## Crystals of space group P2/m: volume per atom, density and density of states near the Fermi level

I calculated the volume per atom, density and density of states near the Fermi level of 16 crystals of space group P2/m with PBE in the unnamed code, and the results are in the table below.

\begin{tabular}{lrrr}
\hline
crystal & volume per atom (Å³) & density (g/cm³) & DOS within 0.2 eV of the Fermi level (states/eV per atom) \\
\hline
WMoN & 12.156 & 13.38 & 0.56 \\
Cu5Au & 13.120 & 10.86 & 0.30 \\
TiTaAg2 & 17.561 & 10.51 & 0.84 \\
TiTaPt2Si4 & 15.261 & 9.95 & 0.42 \\
CoCu & 11.446 & 8.88 & 0.86 \\
TiNi2WSi4 & 13.438 & 7.13 & 0.46 \\
TiTaNi2Si4 & 13.749 & 6.92 & 0.53 \\
TiTaAl2 & 17.028 & 6.89 & 0.90 \\
NaW2S4 & 19.605 & 6.28 & 0.62 \\
TiNi2MoSi4 & 13.388 & 5.79 & 0.50 \\
SrCu2N2 & 14.332 & 5.62 & 0.72 \\
TiNbNi2Si4 & 13.738 & 5.60 & 0.55 \\
Ti2SiGe & 15.423 & 5.29 & 0.59 \\
NaLiSn4As4 & 25.622 & 5.21 & 0.33 \\
Ge3Sn & 26.908 & 5.19 & 0.09 \\
NaCr2S4 & 20.096 & 3.01 & 0.71 \\
\hline
\end{tabular}

The lowest density of states near the Fermi level belongs to Ge3Sn, at 0.09 states/eV per atom. The highest belongs to TiTaAl2, at 0.90 states/eV per atom. Comparing the density with the density of states near the Fermi level, there is no clear relation between them for this set of crystals.